**Calculated effective electron mass and minimum direct gap for crystals of three elements**

This record gives calculated effective electron mass and minimum direct gap for 10 crystals of three elements. The calculations were run in GPAW with PBE. Structural relaxation had been done separately, with PBEsol. The mean atomic mass was not a result of the calculations. It followed from the chemical formula.

| crystal | structure | electron mass (mₑ) | mean atomic mass (u) | minimum direct gap (eV) |
|---|---|---|---|---|
| Sc5GaN6 | P-6m2 | 0.5 | 31.55 | 1.57 |
| Cu4BrN | P-43m | 0.5 | 58.02 | 0.90 |
| Hf2In2O7 | C2/m | 0.5 | 63.51 | 2.74 |
| CsCdF3 | cubic perovskite | 0.4 | 60.46 | 4.58 |
| Sn3CO8 | C2 | 0.4 | 41.34 | 1.67 |
| Tl3AsS3 | R3m | 0.3 | 112.03 | 0.77 |
| Al4AsP3 | Amm2 | 0.3 | 34.47 | 1.43 |
| Pb6TeS5 | P3m1 | 0.3 | 127.59 | 0.70 |
| MgZnSe2 | R-3m | 0.2 | 61.91 | 0.69 |
| NaCu3S2 | C2/m | 0.2 | 46.29 | 0.41 |

Crystals with a larger effective electron mass generally had a larger minimum direct gap as well. Against the tendency, Sc5GaN6 shows a larger effective electron mass than CsCdF3 (0.5 mₑ vs. 0.4 mₑ), while its minimum direct gap is smaller (1.57 eV vs. 4.58 eV). Another departure from the tendency was recorded for Cu4BrN against Sn3CO8. Although Cu4BrN had the larger effective electron mass of the two (0.5 mₑ versus 0.4 mₑ), its minimum direct gap was smaller than that of Sn3CO8 (0.90 eV versus 1.67 eV). Averaged over the 3 crystals that contain sulfur, the minimum direct gap was 0.63 eV. For the rest it was 1.94 eV.